For 7 crystals of space group Fm-3m, maximum zone-centre phonon frequency without LO shift, elastic constant C12 and lattice parameter a were calculated with vdW-DF2 in SIESTA and are given in the table.

\begin{tabular}{lrrr}
\hline
crystal & max. phonon at Γ, no LO shift (cm⁻¹) & C12 (GPa) & a (Å) \\
\hline
RbKMg2F6 & 456.02 & 43 & 8.2614 \\
Li3Au & 370.58 & 34 & 6.3330 \\
RbKCd2F6 & 483.27 & 32 & 9.0390 \\
Li3Ag & 363.51 & 31 & 6.4506 \\
Li3Cd & 358.51 & 25 & 6.6074 \\
Li3Zn & 378.98 & 23 & 6.3376 \\
RbKCa2F6 & 470.15 & 20 & 9.0371 \\
\hline
\end{tabular}

The elastic constant C12 ranged from 20 GPa for RbKCa2F6 to 43 GPa for RbKMg2F6. Sorting by elastic constant C12 gave no clear order in lattice parameter a.